Calculated values of the maximum zone-centre phonon frequency without LO shift and net spin moment per atom are reported for 17 crystals of two elements. The unnamed code was used throughout, with r2SCAN as the method.

| crystal | max. phonon at Γ, no LO shift (cm⁻¹) | net moment per atom (μB) |
|---|---|---|
| PaBr4 (I4_1/amd) | 198.2 | 0.20 |
| Ru2Ge3 (I4/mmm) | 250.1 | 0.26 |
| GaNi3 (Cu3Au type) | 289.1 | 0.24 |
| TiCu3 (Cu3Au type) | 242.6 | 0.40 |
| Cr2S3 (R-3) | 364.1 | 0.00 |
| MnTe (zinc blende) | 177.7 | 2.50 |
| FeCo2 (I4/mmm) | 268.2 | 2.11 |
| MnAu (CsCl type) | 163.2 | 2.17 |
| FeNi3 (Cu3Au type) | 291.9 | 1.32 |
| GdAg (CsCl type) | 107.3 | 3.81 |
| Gd2O3 (P-3m1) | 474.7 | 2.80 |
| EuB6 (Pm-3m) | 1255.4 | 0.98 |
| CoCu (Amm2) | 275.0 | 0.93 |
| CoCu (CsCl type) | 272.6 | 0.89 |
| ZrCo (CsCl type) | 193.6 | 0.50 |
| MnSe (NiAs type) | 217.0 | 0.00 |
| Ni2Pt (I4/mmm) | 252.1 | 0.62 |

Within this set, the net spin moment per atom and the maximum zone-centre phonon frequency without LO shift appear to be unrelated.